**Density of states near the Fermi level, formation energy and volume per atom of crystals that contain rhenium**

I run PBEsol calculations in VASP for 9 crystals that contain rhenium, and the table shows the resulting density of states near the Fermi level, formation energy and volume per atom.

| crystal | structure | DOS within 0.2 eV of the Fermi level (states/eV per atom) | formation energy (eV/atom) | volume per atom (Å³) |
|---|---|---|---|---|
| IrRe3 | I4/mmm | 0.74 | -0.09 | 14.39 |
| ReW2 | Fmmm | 0.76 | 0.09 | 15.36 |
| Re6SiGeC2 | P4/mmm | 0.98 | 0.49 | 13.21 |
| PdIrRe6 | P-6m2 | 0.48 | -0.16 | 14.38 |
| Ta3Re7 | P3m1 | 0.92 | 0.14 | 15.55 |
| Y2Re4GeSnC2 | Amm2 | 0.65 | -0.13 | 16.71 |
| Re3As2S3 | P-62m | 0.60 | 0.16 | 15.79 |
| ReMo2 | Fmmm | 0.88 | 0.07 | 15.09 |
| GaCoRe2 | Heusler | 1.35 | 0.26 | 13.14 |

- The density of states near the Fermi level is highest for GaCoRe2, at 1.35 states/eV per atom, and lowest for PdIrRe6, at 0.48 states/eV per atom.
- The density of states near the Fermi level and the formation energy mostly go together. A higher density of states near the Fermi level usually comes with a higher formation energy.
- Against this tendency, ReMo2 has a higher density of states near the Fermi level than Re3As2S3 (0.88 states/eV per atom against 0.60 states/eV per atom) and yet a lower formation energy (0.07 eV/atom against 0.16 eV/atom).